Crystals of four elements and their minimum direct gaps

For 11 crystals of four elements, we calculated the minimum direct gaps with PBEsol as implemented in CP2K. All structures were first relaxed with HSE06, a method other than the one used here. The mean atomic mass follows from the formula alone and does not come from the calculations.

| crystal | structure | mean atomic mass (u) | minimum direct gap (eV) |
|---|---|---|---|
| Sr2ZnBiP | P2_1/m | 96.11 | 0.17 |
| SrHf2PbO6 | Imm2 | 74.78 | 3.64 |
| LaGa2Ag3O6 | C2/m | 58.16 | 0.91 |
| HfZn2SnO6 | R3 | 52.40 | 2.57 |
| Ba2Al3GaO8 | P3 | 39.52 | 3.89 |
| TiZn2SnO6 | R3 | 39.33 | 2.80 |
| Ba2ScAl3O8 | P3 | 37.75 | 3.86 |
| BaCaTi2O6 | Pmm2 | 36.91 | 2.44 |
| LuScB2O6 | R-3 | 33.75 | 4.40 |
| ScInB2O6 | R-3 | 27.74 | 4.34 |
| ScGaB2O6 | R-3 | 23.23 | 4.50 |

Of all crystals listed, ScGaB2O6 has the largest minimum direct gap (4.50 eV), while Sr2ZnBiP has the smallest minimum direct gap (0.17 eV). A higher mean atomic mass generally goes with a smaller minimum direct gap, although not in every case. SrHf2PbO6 and BaCaTi2O6 run against this tendency. SrHf2PbO6 has the higher mean atomic mass of the two (74.78 u against 36.91 u), yet its minimum direct gap is larger (3.64 eV against 2.44 eV).